**Computed maximum gap near the Fermi level and maximum shift of a host atom for point defects in crystals that contain arsenic**

Listed below are 12 point defects in crystals that contain arsenic with their maximum gap near the Fermi level and maximum shift of a host atom, each worked out in VASP with PBE.

| crystal | crystal structure | defect | max. gap near the Fermi level (eV) | max. shift of a host atom (Å) |
|---|---|---|---|---|
| Al3Ga2As2P3 | Cm | P-on-Ga antisite (next to 3 As and 1 P), cell of 30 atoms | 0.79 | 0.12 |
| Sb2As2Te5Se | Cm | As interstitial, cell of 31 atoms | 0.37 | 1.35 |
| Al3GaAs2P2 | Pmm2 | Al vacancy (site 2 of 3), cell of 31 atoms | 1.08 | 0.73 |
| Al3As2P | Imm2 | Al interstitial, cell of 31 atoms | 0.61 | 0.24 |
| Al8Sb3As2P3 | P3m1 | Sb-on-Al antisite (next to 1 As and 3 Sb), cell of 48 atoms | 0.38 | 0.85 |
| AlInSbAs | Pmm2 | Sb vacancy, cell of 31 atoms | 0.44 | 0.65 |
| GaIn3As3P | Pm | As vacancy (site 2 of 3), cell of 31 atoms | 0.61 | 0.66 |
| Ga4As3P | I-42m | P vacancy, cell of 31 atoms | 0.48 | 0.45 |
| Al6SbAs4P | P3m1 | P-on-Sb antisite, cell of 48 atoms | 0.83 | 0.21 |
| Ga2AsP | R3m | P-on-Ga antisite (next to 1 As and 3 P), cell of 28 atoms | 0.36 | 0.09 |
| Al3InAs4 | R3m | In-on-Al antisite (site 3 of 3), cell of 32 atoms | 0.75 | 0.15 |
| Al2In2AsP3 | R3m | Al vacancy (next to 3 As and 1 P), cell of 31 atoms | 0.58 | 0.36 |

We looked for a connection between the maximum gap near the Fermi level and the maximum shift of a host atom in these data, but there is no clear one.